**Point defects in crystals that contain indium: distance to the site's neighbours and change in volume per atom**

The table lists distance to the site's neighbours and change in volume per atom for 12 point defects in crystals that contain indium. All values were calculated with MACE-MPA-0 in MACE.

```
crystal	crystal structure	defect	mean distance to neighbours (Å)	change in volume (%)
GaInAsP	R3m	Mg-doped, cell of 28 atoms	2.552	-0.539
In4Sb3N	P-4m2	6.25% Cd	2.453	0.005
In4SbAsP2	R3m	Mg-doped, cell of 32 atoms	2.658	-0.708
AlIn3As4	P-43m	Zn-doped, cell of 32 atoms	2.511	0.364
Al2In2Sb3P	P3m1	12.5% Cd	2.799	1.284
AlGaIn2Sb4	Pmm2	Sn-doped, cell of 32 atoms	2.753	0.195
InFeNi6	P4/mmm	16.7% Co	2.634	0.017
InN	wurtzite	25% C	2.214	1.850
AlIn5N6	P3m1	C-doped, cell of 36 atoms	2.161	0.271
ScGaInN3	P3m1	3.7% O	2.297	0.351
In2Ag9Au	P4/mmm	Cd-doped, cell of 24 atoms	2.981	-0.282
CuInS2	I-42d	Sb-doped, cell of 32 atoms	2.677	1.260
```

- Here the change in volume per atom says little about the distance to the site's neighbours. No clear trend is seen.
- The mean distance to the site's neighbours is 2.281 Å for the 4 crystals that contain nitrogen. It is 2.696 Å for the rest.
- The distance to the site's neighbours is largest for Cd-doped In2Ag9Au (2.981 Å) and smallest for C-doped AlIn5N6 (2.161 Å).